### Maximum zone-centre phonon frequency without LO shift and basal-plane product of resistivity and mean free path: results for crystals of space group P6/mmm

Below are 6 crystals of space group P6/mmm with their maximum zone-centre phonon frequency without LO shift and basal-plane product of resistivity and mean free path. We computed them with PBE, using Quantum ESPRESSO.

| crystal | max. phonon at Γ, no LO shift (cm⁻¹) | basal-plane product of resistivity and mean free path (×10⁻¹⁶ Ω m²) |
|---|---|---|
| VB2 | 919 | 7.76 |
| TaB2 | 793 | 5.94 |
| NbB2 | 787 | 6.11 |
| YB2 | 595 | 10.51 |
| Ti | 218 | 15.67 |
| TlBi2 | 72 | 12.68 |

The largest basal-plane product of resistivity and mean free path is found for Ti (15.67 ×10⁻¹⁶ Ω m²), the smallest basal-plane product of resistivity and mean free path for TaB2 (5.94 ×10⁻¹⁶ Ω m²). Where the maximum zone-centre phonon frequency without LO shift is higher, the basal-plane product of resistivity and mean free path is usually smaller. Compare VB2 and TaB2. VB2 has a higher maximum zone-centre phonon frequency without LO shift (919 cm⁻¹, against 793 cm⁻¹ for TaB2), but a larger basal-plane product of resistivity and mean free path (7.76 ×10⁻¹⁶ Ω m², against 5.94 ×10⁻¹⁶ Ω m²).